## Density, mean nearest-neighbour distance and formation energy across crystals that contain gallium

This table covers 9 crystals that contain gallium and gives density, mean nearest-neighbour distance and formation energy for each. The values come from PBEsol calculations run in VASP 6.6.1.

```
crystal        structure  density (g/cm³)  mean nearest-neighbour distance (Å)  formation energy (eV/atom)
AlGaIn2O4           P312            6.628                               2.0237                       -1.89
NbGaSe2O2           Cmmm            6.005                               2.1996                       -1.22
LaZn2GaAs         P4/nmm            7.067                               2.6401                       -0.53
Mn2GaNiN          P4/mmm            7.951                               2.0213                       -0.37
Al3GaBiAs3           R3m            4.864                               2.4901                       -0.22
Al5GaSb3As3         P3m1            4.223                               2.5245                       -0.22
Nb12Al2GaSn         Fm-3            8.184                               2.6228                       -0.20
AlGaCu2Rh2Ru2       P4mm           10.161                               2.5411                       -0.18
Ga5InSb6              R3            5.599                               2.6588                       -0.10
```

AlGaCu2Rh2Ru2 has the highest density in the table, 10.161 g/cm³. Al5GaSb3As3 has the lowest density, 4.223 g/cm³. No clear link between density and formation energy appears here. The crystals that contain arsenic, 3 of them, have a mean density of 5.385 g/cm³. For those that do not, it is 7.421 g/cm³.